This section treats 10 crystals with the rock-salt structure. The table gives their volume per atom and maximum zone-centre phonon frequency without LO shift, each computed with MACE-MPA-0 in MACE.

| crystal | volume per atom (Å³) | max. phonon at Γ, no LO shift (cm⁻¹) |
|---|---|---|
| SmS | 22.8 | 223 |
| MgTe | 26.8 | 107 |
| KF | 19.9 | 165 |
| HoAs | 24.4 | 156 |
| ErAs | 24.0 | 154 |
| CsBr | 49.4 | 72 |
| YBi | 32.0 | 127 |
| TaN | 11.0 | 266 |
| BiTe | 34.4 | 59 |
| TaGe | 17.9 | 194 |

The maximum zone-centre phonon frequency without LO shift and the volume per atom largely run against each other: where the maximum zone-centre phonon frequency without LO shift is higher, the volume per atom is usually smaller. One exception concerns SmS and KF: SmS has the higher maximum zone-centre phonon frequency without LO shift, 223 cm⁻¹ compared with 165 cm⁻¹, but its volume per atom, 22.8 Å³, is larger than the 19.9 Å³ of KF. CsBr shows the largest volume per atom in the table (49.4 Å³), while TaN shows the smallest (11.0 Å³).